Volume per atom, static permittivity and band gap for a set of crystals that contain oxygen

For 6 crystals that contain oxygen I computed the volume per atom, static permittivity and band gap with PBE in VASP 6.6.1, and the results are collected in the table below.

| crystal | structure | volume per atom (Å³) | static relative permittivity | band gap (eV) |
|---|---|---|---|---|
| ZrHfO4 | Cmmm | 12.888 | 33.9 | 3.65 |
| TeO2 | P4_32_12 | 15.739 | 24.2 | 2.80 |
| TiCO4 | I4_1/amd | 8.618 | 19.1 | 2.11 |
| LiMg6GaO8 | P4/mmm | 9.506 | 16.0 | 2.43 |
| SnCO4 | I-4 | 13.139 | 7.6 | 2.60 |
| CsLiMoO4 | I-4 | 21.298 | 6.6 | 4.40 |

As a rough rule in this table, the volume per atom is larger for crystals whose band gap is larger, although not every pair follows it. This does not hold for ZrHfO4 and TeO2: the band gap of ZrHfO4 is larger (3.65 eV compared with 2.80 eV), but its volume per atom is smaller, 12.888 Å³ against 15.739 Å³. The band gap is largest for CsLiMoO4, at 4.40 eV, and smallest for TiCO4, at 2.11 eV.